The band gaps listed here for 13 crystals that contain indium are calculated values (LDA, FLEUR). Geometries come from an earlier relaxation with PBEsol. The mean atomic mass follows directly from each formula and is not an output of the calculations.

<table>
<tr><th>crystal</th><th>mean atomic mass (u)</th><th>band gap (eV)</th></tr>
<tr><td>MgAlInO4 (R3m)</td><td>32.87</td><td>2.59</td></tr>
<tr><td>Al2InN3 (P3m1)</td><td>35.13</td><td>1.21</td></tr>
<tr><td>Y2Sc2InN5 (R3m)</td><td>45.26</td><td>0.50</td></tr>
<tr><td>AlGaInP3 (P3m1)</td><td>50.74</td><td>0.95</td></tr>
<tr><td>LuGa2InO6 (P-3m1)</td><td>52.52</td><td>1.68</td></tr>
<tr><td>AlIn4N5 (C2/m)</td><td>55.63</td><td>0.53</td></tr>
<tr><td>Cs2InAgBr2Cl4 (I4/mmm)</td><td>79.01</td><td>0.29</td></tr>
<tr><td>In4SbAsN2 (Pmm2)</td><td>85.50</td><td>0.00</td></tr>
<tr><td>YIn (CsCl type)</td><td>101.86</td><td>0.00</td></tr>
<tr><td>LaGaIn (P-6m2)</td><td>107.82</td><td>0.00</td></tr>
<tr><td>In2Au (antifluorite)</td><td>142.20</td><td>0.00</td></tr>
<tr><td>InAgAu2 (F222)</td><td>154.16</td><td>0.00</td></tr>
<tr><td>In2Pt8Te (P4/mmm)</td><td>174.35</td><td>0.00</td></tr>
</table>

Sorting by mean atomic mass roughly reverses the order by band gap, with smaller band gaps mostly among crystals of higher mean atomic mass. An exception: LuGa2InO6 has a higher mean atomic mass than Y2Sc2InN5 (52.52 u against 45.26 u), yet its band gap is larger (1.68 eV against 0.50 eV). If the table is split, the 4 crystals that contain aluminium come to a mean band gap of 1.32 eV, the rest to 0.27 eV.

As a rule, LDA underestimates band gaps compared with measurement.